Summary of maximum zone-centre phonon frequency without LO shift and volume per atom in crystals that contain niobium

This table covers 6 crystals that contain niobium. Their maximum zone-centre phonon frequency without LO shift and volume per atom were calculated in MACE 0.3.16 at the MACE-MPA-0 level. The mean atomic mass column is taken from the formulas rather than computed.

```
crystal,structure,"max. phonon at Γ, no LO shift (cm⁻¹)",volume per atom (Å³),mean atomic mass (u)
LaNbSe4,I4_1/a,241,28.871,91.28
Nb2Mo3,C2/m,242,16.581,94.73
TiNbSi4,Amm2,381,14.609,42.19
BaNaNbSnO6,F-43m,781,13.745,46.79
RbLiTaNbO6,R3m,870,13.486,46.23
TiNbNO3,P2_1,709,10.663,33.80
```

The highest maximum zone-centre phonon frequency without LO shift in the table belongs to RbLiTaNbO6 (870 cm⁻¹), the lowest to LaNbSe4 (241 cm⁻¹). Across the table, volume per atom and maximum zone-centre phonon frequency without LO shift mostly move in opposite directions, a larger volume per atom usually meaning a lower maximum zone-centre phonon frequency without LO shift. BaNaNbSnO6 runs against this trend: its volume per atom is larger than that of TiNbNO3 (13.745 Å³ against 10.663 Å³), yet its maximum zone-centre phonon frequency without LO shift, at 781 cm⁻¹, is higher than the 709 cm⁻¹ of TiNbNO3. Averaged over the 3 entries that contain oxygen, the maximum zone-centre phonon frequency without LO shift is 787 cm⁻¹. For the rest it is 288 cm⁻¹.

As with all such calculations, it remains open whether all of these crystals can be made. Several exist only on paper.